## Computed density and density of states near the Fermi level across crystals that contain tantalum

This table collects 9 crystals that contain tantalum. Their density and density of states near the Fermi level were calculated with VASP at the PBE level.

| crystal | density (g/cm³) | DOS within 0.2 eV of the Fermi level (states/eV per atom) |
|---|---|---|
| TiTaAl6 (P4/mmm) | 5.1 | 0.28 |
| Sr2TaBiO6 (P4/mmm) | 7.0 | 0.09 |
| TaNbMo2P4 (P3m1) | 8.0 | 0.45 |
| HfTaNb2Si4 (Pmmm) | 8.4 | 0.45 |
| TaVMoC3 (P3m1) | 9.8 | 0.56 |
| TiTa3NbC5 (R3m) | 11.2 | 0.31 |
| HfTa2NbC4 (Cmmm) | 12.3 | 0.32 |
| Ta4B3 (R3m) | 13.4 | 0.50 |
| TaW (P4/mmm) | 17.5 | 0.73 |

At the upper end of the density of states near the Fermi level range is TaW, with 0.73 states/eV per atom. At the lower end is Sr2TaBiO6, with 0.09 states/eV per atom. There is a general trend in the table for the density of states near the Fermi level to be higher where the density is higher. An example that goes the other way: the density of TiTa3NbC5 (11.2 g/cm³) is higher than that of TaNbMo2P4 (8.0 g/cm³), and still TiTa3NbC5 has a lower density of states near the Fermi level, 0.31 states/eV per atom compared with 0.45 states/eV per atom. The same happens with HfTa2NbC4 and TaVMoC3. Although HfTa2NbC4 has a higher density than TaVMoC3 (12.3 g/cm³ versus 9.8 g/cm³), its density of states near the Fermi level of 0.32 states/eV per atom is lower than that of TaVMoC3, which is 0.56 states/eV per atom.

Keep in mind that PBE tends to overestimate volumes a little, which makes densities come out slightly low. Not all of these crystals are necessarily makeable, and calculations like these cannot settle that. Some exist only on paper.